## The distance to the site's neighbours, change in volume per atom and substitution energy of point defects in crystals that contain nitrogen

The values in the table below are the distance to the site's neighbours, change in volume per atom and substitution energy of 9 point defects in crystals that contain nitrogen, calculated with PET-OMAD-S+D3(BJ) using UPET.

| crystal | crystal structure | defect | mean distance to neighbours (Å) | change in volume (%) | substitution energy (eV) |
|---|---|---|---|---|---|
| Al2GaN3 | P3m1 | B-doped, cell of 48 atoms | 1.66 | −2.397 | 0.230 |
| GaAgBrN | R3m | Si-doped, cell of 28 atoms | 1.77 | −1.490 | −0.793 |
| InAlN2 | P3m1 | Si-doped, cell of 36 atoms | 1.77 | −3.159 | −3.446 |
| ZnGaNO | Pca2_1 | Ge-doped, cell of 32 atoms | 1.85 | 0.152 | 0.855 |
| Y2AlGaN4 | P2/m | Ti-doped, cell of 32 atoms | 2.13 | −0.127 | −3.106 |
| Ga4AsN3 | P-43m | Sn-doped, cell of 32 atoms | 2.20 | 1.894 | 1.012 |
| Sc4In3N7 | C2/m | Sn-doped, cell of 28 atoms | 2.22 | −0.219 | −0.062 |
| YN | rock salt | Hf-doped, cell of 32 atoms | 2.28 | −1.829 | −0.659 |
| Y3Sc2InN6 | P3m1 | Sr-doped, cell of 36 atoms | 2.48 | 1.221 | 3.001 |

The substitution energy and the change in volume per atom broadly go together here, so that a higher substitution energy usually comes with a larger change in volume per atom. B-doped Al2GaN3 and Ti-doped Y2AlGaN4 go against the trend. With a substitution energy of 0.230 eV, B-doped Al2GaN3 lies above Ti-doped Y2AlGaN4 at −3.106 eV, while its change in volume per atom is smaller, at −2.397 % against −0.127 %. The 3 crystals that contain aluminium have a mean substitution energy of −2.107 eV, while the others average 0.559 eV. The defect energies are for neutral defects, with atoms exchanged with the pure elements.